# Computed mean nearest-neighbour distance, ionisation energy and minimum direct gap of films that contain magnesium

The table below lists mean nearest-neighbour distance, ionisation energy and minimum direct gap for 11 films that contain magnesium, all calculated with PBEsol in VASP 6.6.1.

```
crystal             crystal structure    film  mean nearest-neighbour distance (Å)  ionisation energy (eV)  minimum direct gap (eV)
MgZn2S3(11-20)                   P3m1   3.9 Å                                 2.25                    6.18                    2.914
MgCdSe2(110)                    I-42d   4.2 Å                                 2.52                    6.09                    2.437
MgSnO3(001)                      C2/m  12.0 Å                                 1.97                    7.12                    2.153
MgSe(001)                   rock salt  13.6 Å                                 2.68                    5.30                    2.122
MgZnO2(010)                        Cm   6.5 Å                                 1.91                    5.71                    2.105
MgHg2S3(11-20)                   P3m1   4.1 Å                                 2.42                    5.90                    1.828
Mg3Zn2CdTe6(10-10)               P31m  20.1 Å                                 2.68                    5.50                    1.705
Mg2Ge(111)               antifluorite  11.0 Å                                 2.72                    3.34                    0.789
MgAl2Si2(11-20)                 P-3m1   4.1 Å                                 2.53                    4.54                    0.665
MgSb2(010)                     P2_1/m   8.1 Å                                 2.84                    4.51                    0.620
MgSnN2(11-20)                     R3m   5.1 Å                                 1.99                    4.96                    0.262
```

Sorting by ionisation energy mostly sorts by minimum direct gap as well: crystals with a higher ionisation energy generally show a larger minimum direct gap. MgSnN2(11-20) and Mg2Ge(111) are a case where it does not hold. MgSnN2(11-20) has 4.96 eV for ionisation energy and Mg2Ge(111) has 3.34 eV, yet the minimum direct gap of MgSnN2(11-20) is smaller, at 0.262 eV against 0.789 eV. The same kind of exception shows up for MgHg2S3(11-20) and MgSe(001). Although MgHg2S3(11-20) has the higher ionisation energy of the two (5.90 eV vs. 5.30 eV), its minimum direct gap of 1.828 eV is smaller than the 2.122 eV of MgSe(001). The ionisation energy is highest for MgSnO3(001), at 7.12 eV, and lowest for Mg2Ge(111), at 3.34 eV.